The mean nearest-neighbour distance and elastic constant C12 given here for 12 crystals that contain strontium were calculated, with PBE as the method and VASP as the code.

\begin{tabular}{lrrr}
\hline
crystal & structure & mean nearest-neighbour distance (Å) & C12 (GPa) \\
\hline
SrMg & CsCl type & 3.6254 & 16.20 \\
SrCa3S & Pm-3m & 3.0986 & 17.07 \\
KSrBr3 & P4/mbm & 3.1293 & 17.14 \\
Sr4Bi2O & I4/mmm & 2.9047 & 19.31 \\
KSrCl3 & P4/mbm & 2.9682 & 20.03 \\
SrCaNCl & R3m & 2.6470 & 33.15 \\
Sr2MnSnO6 & P-3m1 & 2.0814 & 34.91 \\
Sr3PbF8 & Pm-3m & 2.5473 & 42.72 \\
SrMg2N2 & P-3m1 & 2.2935 & 47.08 \\
Sr2HfPbO6 & P4/mmm & 2.2539 & 67.23 \\
SrCaSn2O6 & P4/mmm & 2.2074 & 77.91 \\
Sr2MgReO6 & Fm-3m & 2.1232 & 84.76 \\
\hline
\end{tabular}

As a rule, the elastic constant C12 tends to be lower where the mean nearest-neighbour distance is larger. Against the tendency, the elastic constant C12 of Sr2HfPbO6 is higher than that of Sr2MnSnO6 (67.23 GPa against 34.91 GPa), even though Sr2HfPbO6 has the larger mean nearest-neighbour distance (2.2539 Å against 2.0814 Å).